The table lists the ionisation energy and band gap of 7 films that contain nitrogen, calculated with PW91 in Quantum ESPRESSO. Before these calculations, the structures had been relaxed with PBE.

```
crystal,crystal structure,film,ionisation energy (eV),band gap (eV)
NbN(110),I4_1md,5.1 Å,3.0,0.1
Sc5AlN6(100),C2/m,14.2 Å,3.2,0.2
LuN(001),–,"10 Å, Lu at the surface",3.3,0.4
LuScN2(001),–,"10 Å, Sc at the surface",4.0,0.3
Sc2AlN3(10-10),P-3m1,5.4 Å,5.0,1.9
MgSiN2(110),I-42d,9.8 Å,5.4,2.6
Si3N4(0001),P6_3/m,7.3 Å,5.8,1.9
```

The largest band gap was found for MgSiN2(110), at 2.6 eV. The smallest band gap belonged to NbN(110), at 0.1 eV. A higher ionisation energy generally went together with a larger band gap. LuScN2(001) and LuN(001) did not follow this tendency. LuScN2(001) had the higher ionisation energy of the two (4.0 eV against 3.3 eV), but its band gap of 0.3 eV was smaller than the 0.4 eV of LuN(001).